I calculated the density, formation energy and mean nearest-neighbour distance of 7 crystals of three elements with PET-OMat-S in UPET. The results are in the table. The mean atomic mass in the table is not a calculated result. It follows from the formula.

| crystal | density (g/cm³) | formation energy (eV/atom) | mean nearest-neighbour distance (Å) | mean atomic mass (u) |
|---|---|---|---|---|
| WMo3N4 (C2/m) | 10.863 | -0.434 | 2.177 | 66 |
| TiAlRh2 (P4/mmm) | 8.117 | -0.930 | 2.650 | 70 |
| BaRu2As2 (I4/mmm) | 7.389 | -0.662 | 2.654 | 98 |
| Bi3Sb4I3 (C2/m) | 6.562 | -0.008 | 3.071 | 149 |
| Ga4SbAs3 (Pmm2) | 5.131 | -0.267 | 2.517 | 78 |
| Rb2PtI6 (Fm-3m) | 4.892 | -0.922 | 3.013 | 125 |
| GaIn3P4 (P-43m) | 4.475 | -0.265 | 2.477 | 67 |

Of the crystals in the table, Bi3Sb4I3 has the largest mean nearest-neighbour distance, 3.071 Å, and WMo3N4 the smallest mean nearest-neighbour distance, 2.177 Å. As a tendency, a higher mean atomic mass goes with a larger mean nearest-neighbour distance. Ga4SbAs3 and TiAlRh2 go against this. The mean atomic mass of Ga4SbAs3 is higher (78 u against 70 u), but its mean nearest-neighbour distance is smaller (2.517 Å against 2.650 Å).